Calculated Drude plasma energy, density and product of resistivity and mean free path of crystals of space group R-3m

The table below holds the Drude plasma energy, density and product of resistivity and mean free path of 9 crystals of space group R-3m. All values were calculated with r2SCAN in the unnamed code.

| crystal | Drude plasma energy (eV) | density (g/cm³) | resistivity × mean free path (×10⁻¹⁶ Ω m²) |
|---|---|---|---|
| CaGe2 | 1.859 | 4.29 | 72.7 |
| BaSi2 | 1.965 | 3.90 | 49.9 |
| TiTaGe2 | 4.301 | 8.85 | 13.0 |
| Ti2Mo3 | 4.285 | 8.10 | 10.8 |
| Mg2Ni3P | 5.012 | 5.61 | 10.5 |
| Ag2Sn | 7.978 | 9.17 | 10.2 |
| InCu2N | 6.676 | 7.87 | 8.8 |
| Au | 8.995 | 18.63 | 8.6 |
| NiIr | 7.781 | 16.58 | 4.3 |

Where the Drude plasma energy is higher, the product of resistivity and mean free path is mostly smaller. A counterexample is TiTaGe2, whose Drude plasma energy of 4.301 eV is higher than the 4.285 eV of Ti2Mo3, while its product of resistivity and mean free path, 13.0 ×10⁻¹⁶ Ω m², is larger than the 10.8 ×10⁻¹⁶ Ω m² found for Ti2Mo3. The Drude plasma energy of Au, 8.995 eV, is the highest in the table, and that of CaGe2, 1.859 eV, is the lowest.